Computed mean nearest-neighbour distance and Fermi velocity in crystals that contain platinum

The values in this table were calculated, not taken from elsewhere: mean nearest-neighbour distance and Fermi velocity for 15 crystals that contain platinum, from r2SCAN runs in GPAW 26.7.0. Calculations of this kind did not show whether all of these crystals can be made, and some of them exist only on paper.

| crystal | structure | mean nearest-neighbour distance (Å) | mean Fermi velocity (×10⁵ m/s) |
|---|---|---|---|
| LiY2Pt | Heusler | 3.049 | 3.63 |
| PtRu | CsCl type | 2.680 | 4.31 |
| PtS | wurtzite | 2.322 | 4.45 |
| Nb2PtRu | P4/mmm | 2.770 | 4.53 |
| NbPtIrW | Pmm2 | 2.764 | 4.57 |
| PtIrWMo | Pmm2 | 2.740 | 5.65 |
| Cu3Pt | C2/m | 2.563 | 7.25 |
| ZnPtGe2 | P-3m1 | 2.560 | 7.98 |
| LiPt2Sn | Heusler | 2.732 | 8.66 |
| Li2GaPt | F-43m | 2.610 | 9.06 |
| Hg2Pt | P4/mmm | 2.809 | 9.45 |
| CdPtSi | half-Heusler | 2.636 | 10.26 |
| LiAl2Pt | Heusler | 2.624 | 10.50 |
| LiAgPtSn | F-43m | 2.794 | 10.83 |
| PtS | rock salt | 2.512 | 11.00 |

Across these crystals, knowing the Fermi velocity told little about the mean nearest-neighbour distance.